### Results for crystals that contain barium: densities of states near the Fermi level

For 11 crystals that contain barium, the densities of states near the Fermi level were calculated with r2SCAN+rVV10. The calculations were performed with VASP 6.6.1, and the results are collected in the table. The geometries were not relaxed in these calculations but had been optimized earlier with r2SCAN. The mean atomic mass depends only on the chemical formula and is therefore not a result of the calculations.

| crystal | structure | mean atomic mass (u) | DOS within 0.2 eV of the Fermi level (states/eV per atom) |
|---|---|---|---|
| BaZrN2 | R-3m | 64.14 | 0.085 |
| Ba2CdGeO5 | Pmm2 | 59.97 | 0.148 |
| Ba2TaFeO6 | P4/mmm | 60.74 | 0.153 |
| BaSrPb2O6 | P4/mmm | 73.53 | 0.173 |
| Ba2Cu2CS | P-6m2 | 74.30 | 0.194 |
| Ba2TiNbO6 | P4/mmm | 51.14 | 0.213 |
| BaCaTa2O6 | P4/mmm | 63.53 | 0.241 |
| BaCuO2 | Pmma | 58.22 | 0.300 |
| BaCuO2 | Cmmm | 58.22 | 0.350 |
| BaPb5 | P6/mmm | 195.55 | 0.459 |
| BaRh2Bi2 | I4/mmm | 152.22 | 0.950 |

The density of states near the Fermi level is highest for BaRh2Bi2 (0.950 states/eV per atom) and lowest for BaZrN2 (0.085 states/eV per atom). When the crystals are compared by density of states near the Fermi level, no consistent trend in the mean atomic mass is observed.